Crystals that contain sulfur: density, formation energy and mean nearest-neighbour distance

The entries in the table are the density, formation energy and mean nearest-neighbour distance of 9 crystals that contain sulfur, computed with PBE+D3(BJ) in VASP. Unlike the other columns, the mean atomic mass needs no calculation. It is fixed by the formula alone.

```
crystal    structure  mean atomic mass (u)  density (g/cm³)  formation energy (eV/atom)  mean nearest-neighbour distance (Å)
TaMoS4          C2/m                    68            6.230                      −1.077                                2.421
NbW3SeS7          Pm                    79            7.317                      −0.951                                2.422
W2Sn2SeS7         Cm                    76            6.075                      −0.388                                2.446
Mo2TeS3           Cm                    69            6.043                      −0.805                                2.450
Hf2TiSnS8       P2/m                    65            5.112                      −1.293                                2.488
Pt2Se3S         P3m1                   110            9.556                      −0.391                                2.489
Ta2Se3S          R3m                   105            8.454                      −0.897                                2.533
HfSn3S8           Cm                    66            4.864                      −0.788                                2.564
HfSn3S8         C2/m                    66            4.880                      −0.789                                2.565
```

The density ranges from 4.864 g/cm³ for HfSn3S8 (Cm) to 9.556 g/cm³ for Pt2Se3S. There is a general tendency in the table for the density to be higher when the mean atomic mass is higher.

An exception is found in HfSn3S8 (Cm) and Hf2TiSnS8, where the crystal with the higher mean atomic mass, HfSn3S8 (Cm) (66 u against 65 u), has the lower density, 4.864 g/cm³ against 5.112 g/cm³. We find HfSn3S8 (Cm) to be less dense than Hf2TiSnS8 even though its atoms are heavier. Each atom of HfSn3S8 (Cm) occupies more room (22.51 Å³ against 21.11 Å³), and since density is the mean atomic mass over the volume per atom, this is enough to explain the result. Among the entries, 4 crystals contain selenium. Their density averages 7.851 g/cm³, while the others average 5.426 g/cm³.